For 6 crystals of space group Cm, the band gaps were computed with LDA in VASP. The table shows them. The structures used here were relaxed beforehand with PBEsol. Unlike the other columns, the mean atomic mass follows directly from the formula.

| crystal | mean atomic mass (u) | band gap (eV) |
|---|---|---|
| AlGaIn4As6 | 83.79 | 0.00 |
| AlGaIn3As5 | 81.58 | 0.00 |
| Co3Ni3Sn4S4 | 68.28 | 0.00 |
| Si3Ge | 39.22 | 0.44 |
| YAl3B2N6 | 22.96 | 0.89 |
| HfMoO5 | 50.63 | 1.59 |

There is a tendency for the mean atomic mass to be lower in crystals whose band gap is larger. Not every pair follows the tendency. HfMoO5 has a larger band gap than Si3Ge (1.59 eV against 0.44 eV), yet its mean atomic mass of 50.63 u is higher than the 39.22 u of Si3Ge.